Volume per atom, density of states near the Fermi level and formation energy across a set of crystals that contain tin

Using VASP 6.6.1 at the r2SCAN+rVV10 level, we computed the volume per atom, density of states near the Fermi level and formation energy of 11 crystals that contain tin. The table collects these results.

```
crystal     structure  volume per atom (Å³)  DOS within 0.2 eV of the Fermi level (states/eV per atom)  formation energy (eV/atom)
NbSnSeS3         P3m1                 21.73                                                       0.54                       -0.68
CdSnTe2          P4mm                 32.94                                                       0.27                       -0.07
TaSnSe4         P-3m1                 24.29                                                       0.35                       -0.64
LiAuSn       P6_3/mmc                 19.07                                                       0.26                       -0.44
LiPt2Sn       Heusler                 15.47                                                       0.41                       -0.63
GeSn2C          P-6m2                 20.71                                                       0.59                        1.23
Pt3Sn      Cu3Au type                 16.18                                                       0.28                       -0.43
PdSn4            Ccce                 23.83                                                       0.33                       -0.19
CdSn3O4          Amm2                 16.80                                                       0.04                       -1.34
GeSn3C4          Pmm2                 15.62                                                       0.26                        0.78
Zr2Ge2SnC        P3m1                 21.66                                                       0.51                        0.21
```

Of the crystals in the table, CdSnTe2 has the largest volume per atom, 32.94 Å³, and LiPt2Sn has the smallest, 15.47 Å³. Knowing the volume per atom of a crystal here tells us little about its density of states near the Fermi level.